### Lattice parameter a and elastic constant C11 for a set of crystals of space group I-4m2 that contain selenium

Calculations with Stillinger-Weber, carried out in LAMMPS 22 Jul 2025, provide the lattice parameter a and elastic constant C11 of the 12 crystals of space group I-4m2 that contain selenium listed in the table below.

```json
[
  {"crystal": "Zn7Se2S5", "a (Å)": 3.8834, "C11 (GPa)": 119},
  {"crystal": "Zn5Te3Se2", "a (Å)": 4.1801, "C11 (GPa)": 116},
  {"crystal": "ZnCd2Se2S", "a (Å)": 4.1402, "C11 (GPa)": 113},
  {"crystal": "Zn3Te2Se", "a (Å)": 4.1990, "C11 (GPa)": 109},
  {"crystal": "Zn5Se4S", "a (Å)": 3.9708, "C11 (GPa)": 108},
  {"crystal": "Hg5SeS4", "a (Å)": 4.1707, "C11 (GPa)": 98},
  {"crystal": "Cd2HgSe2S", "a (Å)": 4.2235, "C11 (GPa)": 97},
  {"crystal": "Hg5Se2S3", "a (Å)": 4.2012, "C11 (GPa)": 93},
  {"crystal": "Cd3Te2Se", "a (Å)": 4.4703, "C11 (GPa)": 78},
  {"crystal": "Hg5TeSe2S2", "a (Å)": 4.2710, "C11 (GPa)": 77},
  {"crystal": "Hg5TeSe4", "a (Å)": 4.3500, "C11 (GPa)": 72},
  {"crystal": "Hg5Te4Se", "a (Å)": 4.5127, "C11 (GPa)": 66}
]
```

The lattice parameter a and the elastic constant C11 tend to move in opposite directions: crystals with a larger lattice parameter a mostly show a lower elastic constant C11. Compared with Zn5Se4S, Zn5Te3Se2 has the larger lattice parameter a (4.1801 Å against 3.9708 Å) and nevertheless the higher elastic constant C11 (116 GPa against 108 GPa), contrary to the tendency. The elastic constant C11 ranges from 66 GPa for Hg5Te4Se to 119 GPa for Zn7Se2S5.